## Crystals that contain gallium: density, formation energy and mean nearest-neighbour distance

7 crystals that contain gallium are listed below with their density, formation energy and mean nearest-neighbour distance. All values were calculated with MACE-MPA-0 in MACE.

| crystal | structure | density (g/cm³) | formation energy (eV/atom) | mean nearest-neighbour distance (Å) |
|---|---|---|---|---|
| Mn2GaAu | P4/mmm | 10.3 | −0.0541 | 2.69 |
| GaInP2 | P-4m2 | 4.3 | −0.3101 | 2.47 |
| Al2GaBP4 | Pmm2 | 2.9 | −0.3446 | 2.26 |
| ScGa2InN4 | R3m | 6.7 | −0.3969 | 2.19 |
| AlGaAsP | Pm | 3.8 | −0.4742 | 2.40 |
| GaInBi2O6 | P-6m2 | 7.9 | −1.5749 | 2.11 |
| ScAlGa2O6 | R-3 | 4.8 | −2.6263 | 1.94 |

Where the formation energy is higher, the mean nearest-neighbour distance is usually larger too. Al2GaBP4 runs against this: its formation energy is higher than that of AlGaAsP (−0.3446 eV/atom against −0.4742 eV/atom), yet its mean nearest-neighbour distance is smaller (2.26 Å against 2.40 Å).